Listed below are 6 crystals of space group R3m together with their shear modulus, Poisson's ratio and maximum zone-centre phonon frequency without LO shift, as calculated in UPET 0.3.1 at the PET-MAD-S 1.6 level. We include the mean atomic mass for comparison, but it is derived from the formula rather than from the calculations.

```
crystal	shear modulus (GPa)	Poisson's ratio	mean atomic mass (u)	max. phonon at Γ, no LO shift (cm⁻¹)
Al3Ga4P7	48.16	0.25	41.19	472.98
Ga3In2Sb5	24.94	0.27	104.76	215.44
MgSnN2	64.17	0.28	42.76	697.27
Zn5Te4Se	24.85	0.28	91.63	220.21
AlCuTe2	22.06	0.31	86.43	373.33
AuSbTe2	19.60	0.31	143.48	144.86
```

Of the crystals in the table, 3 contain tellurium. Their Poisson's ratio averages 0.30, against 0.27 for the others. As a general trend, a crystal with a higher shear modulus tends to have a lower Poisson's ratio. One case running against this is MgSnN2, whose shear modulus (64.17 GPa) exceeds that of Ga3In2Sb5 (24.94 GPa) while its Poisson's ratio (0.28) is higher than that of Ga3In2Sb5 (0.27).